Data set of maximum atomic spin moment, change in volume per atom and maximum gap near the Fermi level for point defects in crystals that contain oxygen

Each row of the table is one of 11 point defects in crystals that contain oxygen, and the columns give the maximum atomic spin moment, change in volume per atom and maximum gap near the Fermi level. All values come from calculations with r2SCAN, run in VASP.

<table>
<tr><th>crystal</th><th>crystal structure</th><th>defect</th><th>max. spin moment of an atom (μB)</th><th>change in volume (%)</th><th>max. gap near the Fermi level (eV)</th></tr>
<tr><td>LaFe2BiO6</td><td>R3</td><td>Ni-doped, cell of 30 atoms</td><td>3.956</td><td>−1.035</td><td>1.26</td></tr>
<tr><td>ZrO2</td><td>P4_2/nmc</td><td>W-doped, cell of 24 atoms</td><td>1.540</td><td>−1.613</td><td>2.62</td></tr>
<tr><td>MgCO3</td><td>R-3c</td><td>Co-doped, cell of 40 atoms</td><td>2.710</td><td>0.044</td><td>1.90</td></tr>
<tr><td>Cd2SnO4</td><td>Pbam</td><td>Cu-doped, cell of 28 atoms</td><td>0.632</td><td>−1.289</td><td>0.80</td></tr>
<tr><td>MgZnMo2O8</td><td>P2</td><td>V-doped, cell of 24 atoms</td><td>0.241</td><td>−1.336</td><td>2.38</td></tr>
<tr><td>ZrCrO3</td><td>Pnma</td><td>4.17% N</td><td>3.656</td><td>−2.177</td><td>0.35</td></tr>
<tr><td>MgAlInO4</td><td>Imma</td><td>Hg-doped, cell of 28 atoms</td><td>0.169</td><td>1.193</td><td>2.04</td></tr>
<tr><td>GeO2</td><td>P3_121</td><td>16.7% Ga</td><td>0.391</td><td>−0.088</td><td>3.07</td></tr>
<tr><td>CoH4Cl2O2</td><td>C2/m</td><td>Fe-doped, cell of 36 atoms</td><td>3.629</td><td>0.363</td><td>1.29</td></tr>
<tr><td>ZnO</td><td>rock salt</td><td>Cu-doped, cell of 32 atoms</td><td>0.635</td><td>0.100</td><td>0.83</td></tr>
<tr><td>CrIn2TeO8</td><td>Cmmm</td><td>Br-doped, cell of 24 atoms</td><td>2.738</td><td>5.349</td><td>0.83</td></tr>
</table>

Br-doped CrIn2TeO8 has the largest change in volume per atom in this set, 5.349 %, while ZrCrO3 with 4.17% N has the smallest, −2.177 %. Knowing the maximum atomic spin moment of a crystal in this set does not tell you much about its change in volume per atom. The maximum atomic spin moment hardly separates Co-doped MgCO3 (2.710 μB) from Br-doped CrIn2TeO8 (2.738 μB), whereas the change in volume per atom does: 0.044 % for Co-doped MgCO3 and 5.349 % for Br-doped CrIn2TeO8.